We report the maximum shift of a host atom and defect formation energy of 14 point defects in crystals that contain carbon. All values were obtained from PET-OMat-S calculations performed with UPET 0.3.1.

| crystal | crystal structure | defect | max. shift of a host atom (Å) | defect formation energy (eV) |
|---|---|---|---|---|
| ZrHfAl4C5 | R3m | Hf-on-Al antisite (site 1 of 4), cell of 33 atoms | 0.182 | -0.614 |
| TiVCN | R3m | C vacancy, cell of 27 atoms | 0.163 | 0.194 |
| Hf2Ta3C5 | C2/m | C vacancy (next to 3 Hf and 3 Ta), cell of 29 atoms | 0.103 | 0.880 |
| Nb2VCN2 | I4/mmm | V vacancy, cell of 29 atoms | 0.118 | 1.646 |
| HfTa4C5 | C2/m | H interstitial, cell of 31 atoms | 0.115 | 1.784 |
| Zr2Nb3SiCN3 | Cm | Nb vacancy (6-fold site), cell of 29 atoms | 1.248 | 1.900 |
| Nb2CS | P6_3/mmc | N interstitial, cell of 33 atoms | 0.144 | 2.078 |
| C | diamond | Li interstitial, cell of 33 atoms | 0.085 | 4.277 |
| Ti2CO | R-3m | C interstitial, cell of 29 atoms | 0.378 | 4.434 |
| Hf2Mo2C3 | R3m | Mo vacancy (6-fold site), cell of 27 atoms | 0.085 | 4.757 |
| BC2N | Pmm2 | C vacancy (next to 2 B and 2 C), cell of 31 atoms | 0.114 | 4.785 |
| Si4SnC5 | Cm | Si interstitial, cell of 31 atoms | 1.074 | 8.300 |
| GeC | wurtzite | Ge interstitial, cell of 49 atoms | 0.178 | 8.994 |
| ZrHfC2 | R-3m | Hf interstitial, cell of 29 atoms | 0.457 | 9.709 |

The mean maximum shift of a host atom is 0.629 Å for the 3 crystals that contain zirconium and 0.232 Å for all others. The defect formation energy and the maximum shift of a host atom do not appear to be correlated in any systematic way for these crystals.

The defects considered are neutral. Their energies are given for atoms exchanged with the pure elements.